Calculations with PBE in CP2K provided the minimum direct gaps of the 10 crystals that contain indium listed here. Structural relaxation was done separately, with LDA, before these calculations. Unlike the other columns, the mean atomic mass requires no calculation beyond the formula.

```
crystal    structure  minimum direct gap (eV)  mean atomic mass (u)
In2AsP           R3m                    0.183                    84
Ga2InAs3        Imm2                    0.219                    80
GaInTe3           Cm                    0.467                   113
GaInSe3           Cm                    0.653                    84
In2CdSiO6       I4/m                    0.786                    47
AlIn2As2P         Cm                    0.809                    73
ScInCu2O4       C2/m                    1.231                    44
GaInS3            Cm                    1.318                    56
NbInPb2O6     P4/mmm                    1.546                    72
GaInO3      P6_3/mmc                    2.011                    47
```

In general, the mean atomic mass is lower where the minimum direct gap is larger. NbInPb2O6 and In2CdSiO6 run against this tendency. The minimum direct gap is 1.546 eV for NbInPb2O6 and 0.786 eV for In2CdSiO6, but the mean atomic mass of NbInPb2O6, 72 u, is higher than that of In2CdSiO6, 47 u. Averaged over the 4 crystals that contain oxygen, the minimum direct gap is 1.393 eV, compared with 0.608 eV for the rest.

These calculations do not show whether all of these crystals can be made, and some exist only on paper.